## Computed work function and density of states near the Fermi level of films with (010) faces

The following table presents the work function and density of states near the Fermi level of 12 films with (010) faces, as calculated with RPBE using SIESTA. The calculations rest on crystal structures obtained beforehand by relaxation with PBE.

```
crystal        crystal structure    film  work function (eV)  DOS within 0.2 eV of the Fermi level (states/eV per atom)
CoAuSe4(010)              P2_1/c   9.0 Å                 4.8                                                        0.6
Pt2SiGe(010)              P2_1/m   5.5 Å                 4.5                                                        0.5
FeCo(010)                   Cmmm  12.1 Å                 4.5                                                        0.9
AlCuPt(010)                 Ima2   6.5 Å                 4.4                                                        0.4
NiPtGe2(010)              Pmn2_1   5.6 Å                 4.3                                                        0.6
Ta6CN5(010)                 Amm2  13.7 Å                 4.3                                                        0.3
CoNiSiGe(010)             P2_1/m   8.1 Å                 4.3                                                        0.6
Ta3CN2(010)                 Amm2  13.8 Å                 4.1                                                        0.4
TaNb3O8(010)                Cmmm  10.5 Å                 3.6                                                        0.4
ZrTiSi2(010)              Pmc2_1   5.2 Å                 3.5                                                        1.2
Cs2ZrAsP(010)               Immm   5.3 Å                 2.4                                                        1.0
Ca2WN2(010)                 C2/m   5.2 Å                 1.7                                                        0.4
```

Among the crystals in the table, CoAuSe4(010) has the largest work function, at 4.8 eV, and Ca2WN2(010) has the smallest work function, at 1.7 eV. The values given here reveal no systematic dependence of the work function on the density of states near the Fermi level. Taken as a group, the 3 crystals that contain cobalt reach a mean work function of 4.5 eV. The mean for the rest of the table is 3.6 eV.